Table of density and volume per atom for crystals of three elements

What follows is a table of density and volume per atom for 9 crystals of three elements, computed with UPET 0.3.1 at the PET-OMat-S+D3(BJ) level. The column with the mean atomic mass is taken from the formula of each crystal rather than from the calculations.

```
crystal                density (g/cm³)  volume per atom (Å³)  mean atomic mass (u)
BaClF (P4/nmm)                   4.499                23.596                    64
Bi3SbTe6 (Pm)                    7.536                33.369                   151
Al5AgS8 (F-43m)                  3.258                18.178                    36
Hg2TeSe (P3m1)                   7.795                32.369                   152
Cd2Sb2O7 (Fd-3m)                 6.894                12.708                    53
InBiSe3 (R3m)                    7.012                26.558                   112
W4SeS7 (P3m1)                    8.027                17.906                    87
ZrHfO4 (C2/m)                    6.683                13.820                    56
ScAuSn (half-Heusler)            9.011                22.152                   120
```

Of all entries, Bi3SbTe6 has the largest volume per atom, at 33.369 Å³, while Cd2Sb2O7 has the smallest volume per atom, at 12.708 Å³. The volumes per atom and mean atomic masses in the table broadly rise together, so that a crystal with a larger volume per atom usually also has a higher mean atomic mass. Set against ZrHfO4, Al5AgS8 breaks the pattern: with 18.178 Å³ its volume per atom is larger than the 13.820 Å³ of ZrHfO4, but with 36 u its mean atomic mass is lower than the 56 u of ZrHfO4.